We consider 14 aluminium vacancies in crystals that contain nitrogen. For each of them, outward shift of the neighbours and maximum shift of a host atom were calculated with PET-OMat-S, using UPET.

<table>
<tr><th>crystal</th><th>crystal structure</th><th>defect</th><th>mean outward shift of neighbours (Å)</th><th>max. shift of a host atom (Å)</th></tr>
<tr><td>ScAl3N4</td><td>Pm-3m</td><td>Al vacancy, cell of 31 atoms</td><td>0.158</td><td>0.2</td></tr>
<tr><td>AlGa2As2N</td><td>Pm</td><td>Al vacancy (next to 4 As), cell of 23 atoms</td><td>-0.262</td><td>0.4</td></tr>
<tr><td>Al6PN5</td><td>Cm</td><td>Al vacancy (site 2 of 6), cell of 35 atoms</td><td>0.214</td><td>0.6</td></tr>
<tr><td>Zr2AlN</td><td>P6_3/mmc</td><td>Al vacancy, cell of 31 atoms</td><td>-0.013</td><td>0.1</td></tr>
<tr><td>Al2BN3</td><td>–</td><td>Al vacancy, sheet, cell of 23 atoms</td><td>0.164</td><td>0.2</td></tr>
<tr><td>Ta3Al3N8</td><td>Pm</td><td>Al vacancy (site 3 of 3), cell of 41 atoms</td><td>0.244</td><td>0.4</td></tr>
<tr><td>Sc2Al3In3N8</td><td>Cmm2</td><td>Al vacancy (site 2 of 2), cell of 31 atoms</td><td>0.477</td><td>0.5</td></tr>
<tr><td>ScAl5N6</td><td>R3</td><td>Al vacancy (site 2 of 3), cell of 23 atoms</td><td>0.297</td><td>0.4</td></tr>
<tr><td>Sc2AlInN4</td><td>P-4m2</td><td>Al vacancy, cell of 31 atoms</td><td>0.333</td><td>0.3</td></tr>
<tr><td>Sc2AlN3</td><td>P-3m1</td><td>Al vacancy, cell of 23 atoms</td><td>0.118</td><td>0.1</td></tr>
<tr><td>Al3InAs3N</td><td>Cm</td><td>Al vacancy (site 1 of 2), cell of 31 atoms</td><td>0.322</td><td>0.4</td></tr>
<tr><td>Zr4Al2CN</td><td>P-3m1</td><td>Al vacancy, cell of 31 atoms</td><td>-0.009</td><td>0.1</td></tr>
<tr><td>Al3GaB2N6</td><td>Cm</td><td>Al vacancy (site 2 of 3), cell of 35 atoms</td><td>0.081</td><td>0.2</td></tr>
<tr><td>AlGaAsN</td><td>P3m1</td><td>Al vacancy, cell of 35 atoms</td><td>0.542</td><td>0.5</td></tr>
</table>

Of all the crystals, the Al vacancy in AlGaAsN has the largest outward shift of the neighbours, with 0.542 Å. At the other end stands the Al vacancy in AlGa2As2N, with -0.262 Å. There is a general trend between the maximum shift of a host atom and the outward shift of the neighbours. It is not strict, but a larger maximum shift of a host atom mostly means a larger outward shift of the neighbours. An exception to the trend: the Al vacancy in AlGa2As2N has a larger maximum shift of a host atom than the Al vacancy in ScAl3N4 (0.4 Å against 0.2 Å), but a smaller outward shift of the neighbours (-0.262 Å against 0.158 Å). We find the same kind of exception for the Al vacancy in Al6PN5 and the Al vacancy in Sc2AlInN4. Here the Al vacancy in Al6PN5 has the larger maximum shift of a host atom, 0.6 Å compared with 0.3 Å. Its outward shift of the neighbours should then follow the tendency. Instead, the outward shift of the neighbours of the Al vacancy in Al6PN5 is smaller, at 0.214 Å compared with 0.333 Å for the Al vacancy in Sc2AlInN4. Split the table into two groups. The 3 crystals that contain indium have a mean outward shift of the neighbours of 0.377 Å. The others have a mean of 0.139 Å.